Below are calculated values for 14 films that contain silver. The table gives the minimum direct gap and ionisation energy, computed with LDA in VASP. The structures used here were relaxed with PBEsol before these calculations were made.

| crystal | crystal structure | film | minimum direct gap (eV) | ionisation energy (eV) |
|---|---|---|---|---|
| LaAgSO(100) | P4/nmm | 8.1 Å | 1.2 | 4.3 |
| AlAgSeS(010) | Cc | 8.2 Å | 1.9 | 6.0 |
| AgInTe2(11-20) | P3m1 | 6.8 Å | 0.8 | 5.3 |
| AgAuSe2(010) | – | 8 Å, Ag at the surface | 0.3 | 4.8 |
| Ag2SnTe3(100) | Imm2 | 4.6 Å | 0.6 | 5.0 |
| Ag2O(111) | Pn-3m | 10.9 Å | 0.4 | 5.4 |
| LiAgCl2(11-20) | R3m | 6.0 Å | 2.9 | 6.7 |
| GaAgBrN(11-20) | R3m | 10.0 Å | 0.7 | 6.5 |
| ZrInAgTe3(010) | P2_1/m | 4.1 Å | 1.0 | 5.6 |
| K3Ag2Bi5S10(11-20) | – | 10 Å, Ag at the surface | 0.8 | 5.5 |
| ThHfAg2P2O2(100) | – | 8 Å, Hf at the surface | 0.3 | 4.3 |
| CuAgBrCl(11-20) | P3m1 | 7.9 Å | 1.1 | 5.8 |
| CuAgS(100) | Cmcm | 7.8 Å | 1.6 | 5.8 |
| CaAgSb(010) | Pnma | 9.1 Å | 0.3 | 3.9 |

The ionisation energy and the minimum direct gap tend to rise together. A higher ionisation energy usually comes with a larger minimum direct gap. Compare GaAgBrN(11-20) with LaAgSO(100). The ionisation energy is 6.5 eV for GaAgBrN(11-20) and 4.3 eV for LaAgSO(100). The minimum direct gap is 0.7 eV for GaAgBrN(11-20) and 1.2 eV for LaAgSO(100), so it is smaller for the crystal with the higher ionisation energy.